### Point defects in crystals that contain gallium: maximum gap near the Fermi level and maximum atomic spin moment

So what we're looking at is maximum gap near the Fermi level and maximum atomic spin moment for 9 point defects in crystals that contain gallium, all calculated with LAK in VASP. Just so it's clear, the relaxation of the structures was done earlier, with r2SCAN.

```
crystal    crystal structure                                               defect  max. gap near the Fermi level (eV)  max. spin moment of an atom (μB)
Ti2GaCuO6                 R3                           Pd-doped, cell of 40 atoms                                 0.5                               0.9
LaGaO3                  R-3c                                              16.7% P                                 1.1                               0.3
Al2GaInN4                I-4                           Hg-doped, cell of 32 atoms                                 1.4                               0.2
AlGaIn2O6              P-6m2                         In vacancy, cell of 29 atoms                                 2.6                               0.4
CrGaO3                   R3c                                             12.5% Ge                                 2.6                               3.1
GaAlN2                   R3m  N vacancy (next to 3 Al and 1 Ga), cell of 27 atoms                                 2.6                               0.2
AlGa2InO6                 R3                           Cd-doped, cell of 40 atoms                                 3.0                               0.1
Ga2O3                   Ia-3           Ga vacancy (site 2 of 2), cell of 39 atoms                                 3.3                               0.3
Al3GaO6                   R3                                             8.33% Sn                                 3.7                               0.4
```

The maximum gap near the Fermi level spans from 0.5 eV for Pd-doped Ti2GaCuO6 up to 3.7 eV for Al3GaO6 with 8.33% Sn. If you try to match maximum gap near the Fermi level against maximum atomic spin moment, nothing systematic comes out here.